Calculated density of states near the Fermi level and mean nearest-neighbour distance for films with (111) faces that contain copper

Calculations with PBEsol in VASP gave the density of states near the Fermi level and mean nearest-neighbour distance of 9 films with (111) faces that contain copper shown in the table.

```json
[
  {"crystal": "Co3Cu2Si4(111)", "crystal structure": "–", "film": "9 Å, Cu at the surface", "DOS within 0.2 eV of the Fermi level (states/eV per atom)": 0.359, "mean nearest-neighbour distance (Å)": 2.2504},
  {"crystal": "Al2Cu(111)", "crystal structure": "antifluorite", "film": "13.2 Å", "DOS within 0.2 eV of the Fermi level (states/eV per atom)": 0.406, "mean nearest-neighbour distance (Å)": 2.4567},
  {"crystal": "NiCu3(111)", "crystal structure": "Cu3Au type", "film": "8.2 Å", "DOS within 0.2 eV of the Fermi level (states/eV per atom)": 0.503, "mean nearest-neighbour distance (Å)": 2.4693},
  {"crystal": "Cu(111)", "crystal structure": "fcc", "film": "8.2 Å", "DOS within 0.2 eV of the Fermi level (states/eV per atom)": 0.330, "mean nearest-neighbour distance (Å)": 2.5011},
  {"crystal": "Cu3Pt(111)", "crystal structure": "Cu3Au type", "film": "8.5 Å", "DOS within 0.2 eV of the Fermi level (states/eV per atom)": 0.368, "mean nearest-neighbour distance (Å)": 2.5622},
  {"crystal": "Cu2Rh3(111)", "crystal structure": "–", "film": "11 Å, Cu at the surface", "DOS within 0.2 eV of the Fermi level (states/eV per atom)": 1.129, "mean nearest-neighbour distance (Å)": 2.5984},
  {"crystal": "Cu2Au(111)", "crystal structure": "–", "film": "7 Å, Cu at the surface", "DOS within 0.2 eV of the Fermi level (states/eV per atom)": 0.345, "mean nearest-neighbour distance (Å)": 2.6408},
  {"crystal": "CuPt2(111)", "crystal structure": "–", "film": "14 Å, Cu at the surface", "DOS within 0.2 eV of the Fermi level (states/eV per atom)": 1.163, "mean nearest-neighbour distance (Å)": 2.6466},
  {"crystal": "CuAu3(111)", "crystal structure": "Cu3Au type", "film": "9.2 Å", "DOS within 0.2 eV of the Fermi level (states/eV per atom)": 0.232, "mean nearest-neighbour distance (Å)": 2.7483}
]
```

There is no evident relation between density of states near the Fermi level and mean nearest-neighbour distance among these crystals. The largest value of mean nearest-neighbour distance belongs to CuAu3(111) (2.7483 Å), the smallest to Co3Cu2Si4(111) (2.2504 Å).